## The mean nearest-neighbour distance and estimated Vickers hardness of crystals that contain silicon from calculation

For 8 crystals that contain silicon, the table gives the mean nearest-neighbour distance and estimated Vickers hardness as calculated with PET-OMAD-S in UPET 0.3.1.

| crystal | structure | mean nearest-neighbour distance (Å) | estimated Vickers hardness (GPa) |
|---|---|---|---|
| Si5Ge | C2/m | 2.354 | 7 |
| SiGe4SnN8 | Pm | 1.824 | 11 |
| Si3GeSn3 | Cm | 2.475 | 4 |
| Si7C3 | R3m | 1.979 | 10 |
| Si5Ge3Sn2 | R3m | 2.441 | 4 |
| Si4GeSn3 | P-43m | 2.496 | 5 |
| Si3GeC4 | P-43m | 1.901 | 25 |
| Si13Sn | R3 | 2.363 | 7 |

The mean nearest-neighbour distance ranges from 1.824 Å for SiGe4SnN8 to 2.496 Å for Si4GeSn3. The crystals with a higher estimated Vickers hardness mostly have a smaller mean nearest-neighbour distance. One exception is Si4GeSn3, whose estimated Vickers hardness (5 GPa) is higher than that of Si5Ge3Sn2 (4 GPa) while its mean nearest-neighbour distance (2.496 Å) is larger than that of Si5Ge3Sn2 (2.441 Å).